**Crystals of space group P-3m1 that contain chlorine: effective electron mass, volume per atom and density**

Tabulated are calculated effective electron mass, volume per atom and density (r2SCAN, VASP) for 7 crystals of space group P-3m1 that contain chlorine.

| crystal | electron mass (mₑ) | volume per atom (Å³) | density (g/cm³) |
|---|---|---|---|
| Li6NCl3 | 0.474 | 14.0 | 1.918 |
| KAgCl2 | 0.394 | 25.5 | 3.540 |
| Sc3C2Cl | 0.468 | 15.1 | 3.563 |
| NaAgCl2 | 0.443 | 21.5 | 3.888 |
| RbAgCl2 | 0.377 | 27.4 | 4.006 |
| KTlCl2 | 0.466 | 32.1 | 4.062 |
| CsAgCl2 | 0.366 | 29.6 | 4.371 |

Crystals with a higher density mostly have a larger volume per atom as well. Counter to this, the volume per atom of Sc3C2Cl (15.1 Å³) is smaller than that of KAgCl2 (25.5 Å³), although Sc3C2Cl has the higher density (3.563 g/cm³ against 3.540 g/cm³). Density is the mean atomic mass divided by the volume per atom. With mass in u and volume in Å³, multiplying by 1.6605 gives g/cm³. KAgCl2 and Sc3C2Cl match closely in density, at 3.540 g/cm³ and 3.563 g/cm³, yet their volumes per atom are 25.5 Å³ and 15.1 Å³.